VASP 6.6.1 calculations at the MS1 level provide the density and mean nearest-neighbour distance listed here for 11 crystals of space group I-4. Unlike the other columns, the mean atomic mass comes directly from the formula.

```
crystal     density (g/cm³)  mean nearest-neighbour distance (Å)  mean atomic mass (u)
MgGa2Se4              4.385                               2.4502                 68.52
Be2SiSnSb4            5.122                               2.5168                 81.48
Si9C                  2.481                               2.1374                 26.48
MgGa2Te4              4.838                               2.6692                 96.31
Si9Ge                 2.644                               2.3628                 32.54
Si9Sn                 2.884                               2.3800                 37.15
Cd2SiGeP4             4.247                               2.3467                 56.18
ZnCuAgSnS4            4.658                               2.3679                 60.47
Cu2ZnSnS4             4.547                               2.3304                 54.93
Cd2SnPbP4             5.278                               2.5592                 84.33
Be2SiSnAs4            4.667                               2.3200                 58.06
```

In most cases, the crystals whose mean atomic mass is higher also have a larger mean nearest-neighbour distance. Compared with Si9Ge, Be2SiSnAs4 has the higher mean atomic mass (58.06 u against 32.54 u), yet its mean nearest-neighbour distance, at 2.3200 Å against 2.3628 Å, is smaller. With 2.6692 Å, MgGa2Te4 has the largest mean nearest-neighbour distance listed, while Si9C has the smallest at 2.1374 Å. It remains open from these calculations whether each crystal can be made. Several of them exist only on paper.